# Lattice parameter a and lattice parameter b for a set of crystals of space group P1 that contain selenium

For 11 crystals of space group P1 that contain selenium, lattice parameter a and lattice parameter b were calculated with PET-OMat-S+D3(BJ) using UPET 0.3.1. The results are given below.

```
crystal         a (Å)  b (Å)
ZnCd8Hg3Se10S2  8.206  8.561
Mg3Zn3Hg2Se4S4  7.024  8.115
MgZn2HgSe2S2    6.992  8.067
Mg5Zn3Te2Se6    8.026  8.038
Mg3Zn5Te2Se6    7.952  7.969
Mg2Cd2HgTe2Se3  6.224  7.599
Ga4Te5Se        7.125  7.161
InCuSeS         6.909  6.905
Ga2TeSe2        6.846  6.830
SnSeS           6.506  6.506
AlIn3Se4        6.095  6.186
```

Of all entries, ZnCd8Hg3Se10S2 shows the largest lattice parameter a (8.206 Å) and AlIn3Se4 the smallest (6.095 Å). A larger lattice parameter b mostly goes with a larger lattice parameter a in this table. Mg3Zn3Hg2Se4S4 and Mg5Zn3Te2Se6 do not follow this tendency. Mg3Zn3Hg2Se4S4 has the larger lattice parameter b (8.115 Å against 8.038 Å), but its lattice parameter a is smaller (7.024 Å against 8.026 Å).

The results do not address whether each crystal can be made. Not all of them have been made, and some exist only on paper.